A survey of densities of states at the Fermi level in crystals of three elements

For 15 crystals of three elements we collect here the densities of states at the Fermi level, obtained from calculations with r2SCAN in the unnamed code. The geometries used here come from an earlier relaxation with PBEsol. The mean atomic mass is not a result of the calculations. It follows directly from the chemical formula.

\begin{tabular}{lrrr}
\hline
crystal & structure & DOS at the Fermi level (states/eV per atom) & mean atomic mass (u) \\
\hline
NbSiC2 & P6\_3mc & 0.38 & 36.3 \\
TiV3O6 & R3 & 0.66 & 29.7 \\
ScNbC2 & R-3m & 0.13 & 40.5 \\
CoPt3Sn4 & R3m & 0.47 & 139.9 \\
CoNi3Ge4 & R3 & 0.51 & 65.7 \\
BaZrSi2 & Amm2 & 0.59 & 71.2 \\
LiVSe2 & R-3m & 0.19 & 54.0 \\
Cd2AgAu & Pmm2 & 0.24 & 132.4 \\
SiGe2Pb & P3m1 & 0.09 & 95.1 \\
VSiC2 & P6\_3mc & 0.49 & 25.8 \\
V4CoRu & P4/mmm & 1.43 & 60.6 \\
Co3Pt3Mo2 & Pmmm & 0.99 & 119.2 \\
TaSiC2 & P6\_3mc & 0.33 & 58.3 \\
AlBP2 & Cm & 0.13 & 24.9 \\
CrSbO3 & P4mm & 0.03 & 44.4 \\
\hline
\end{tabular}

The density of states at the Fermi level spans a range from 0.03 states/eV per atom for CrSbO3 to 1.43 states/eV per atom for V4CoRu. In this table, the density of states at the Fermi level and the mean atomic mass show no clear relation to each other.